We calculated formation energy and maximum atomic spin moment for 10 crystals that contain niobium. All values come from PBE calculations carried out in SIESTA.

```json
[
  {"crystal": "Hf2TiNbO8", "structure": "P-1", "formation energy (eV/atom)": -3.157, "max. spin moment of an atom (μB)": 0.41},
  {"crystal": "Nb2FeCoS2", "structure": "Pm", "formation energy (eV/atom)": -0.429, "max. spin moment of an atom (μB)": 2.63},
  {"crystal": "Hf2TiNbO8", "structure": "P2/m", "formation energy (eV/atom)": -3.166, "max. spin moment of an atom (μB)": 0.30},
  {"crystal": "Nb3Mn8Al", "structure": "P3m1", "formation energy (eV/atom)": -0.210, "max. spin moment of an atom (μB)": 1.14},
  {"crystal": "NbRuO4", "structure": "I-4m2", "formation energy (eV/atom)": -1.785, "max. spin moment of an atom (μB)": 0.54},
  {"crystal": "ZrHfTiNbO8", "structure": "I-4", "formation energy (eV/atom)": -3.206, "max. spin moment of an atom (μB)": 0.38},
  {"crystal": "NbV2MoO8", "structure": "Pmmm", "formation energy (eV/atom)": -2.325, "max. spin moment of an atom (μB)": 1.58},
  {"crystal": "HfNbRu2O8", "structure": "C2/m", "formation energy (eV/atom)": -2.015, "max. spin moment of an atom (μB)": 0.61},
  {"crystal": "NbCrN2", "structure": "P3m1", "formation energy (eV/atom)": -0.812, "max. spin moment of an atom (μB)": 1.77},
  {"crystal": "TaNb2Co8Mo", "structure": "P3m1", "formation energy (eV/atom)": -0.119, "max. spin moment of an atom (μB)": 1.08}
]
```

- The formation energy ranges from -3.206 eV/atom for ZrHfTiNbO8 to -0.119 eV/atom for TaNb2Co8Mo.
- Crystals with a larger maximum atomic spin moment tend to have a higher formation energy as well, though not in every case.
- A departure from this pattern is seen for NbCrN2 and TaNb2Co8Mo. Their maximum atomic spin moments are 1.77 μB and 1.08 μB, so NbCrN2 has the larger maximum atomic spin moment, but the formation energies are -0.812 eV/atom and -0.119 eV/atom, so the formation energy of NbCrN2 is lower.
- Averaged over the 6 crystals that contain oxygen, the formation energy is -2.609 eV/atom, while the remaining crystals average -0.393 eV/atom.